Results: minimum direct gaps for crystals that contain oxygen

I ran PBEsol0 calculations in the unnamed plane-wave code for 10 crystals that contain oxygen and collected their minimum direct gaps in the table below. The geometries come from an earlier relaxation with PBE. The mean atomic mass in the table is not a calculated result. It follows from the formula.

| crystal | mean atomic mass (u) | minimum direct gap (eV) |
|---|---|---|
| SrCaTi2O6 (Pmm2) | 31.94 | 4.6 |
| Li2NbSbO6 (R3) | 32.45 | 5.3 |
| YAlO3 (Imma) | 32.78 | 6.7 |
| LuScAl2O6 (P2_1/c) | 36.99 | 5.3 |
| NbVZnCdO7 (P1) | 39.42 | 5.1 |
| MoTeO6 (P4mm) | 39.94 | 3.4 |
| BaSrTi2O6 (Pmm2) | 41.67 | 4.5 |
| SrCeO3 (P3m1) | 55.15 | 4.3 |
| LaGa2BiO6 (P-3m1) | 58.33 | 4.5 |
| LaLu2BiO6 (P-3m1) | 79.38 | 3.8 |

The minimum direct gap ranges from 3.4 eV for MoTeO6 to 6.7 eV for YAlO3. As a rule in this table, a higher mean atomic mass goes together with a smaller minimum direct gap. LaGa2BiO6 and MoTeO6 go against this. LaGa2BiO6 has the higher mean atomic mass of the two, 58.33 u compared with 39.94 u, but its minimum direct gap, 4.5 eV, is larger than the 3.4 eV of MoTeO6. NbVZnCdO7 and MoTeO6 have nearly the same mean atomic mass (39.42 u and 39.94 u) but clearly different minimum direct gaps: 5.1 eV and 3.4 eV.

These are calculated results only. They do not show whether all the crystals can be made, and some have never existed except on paper.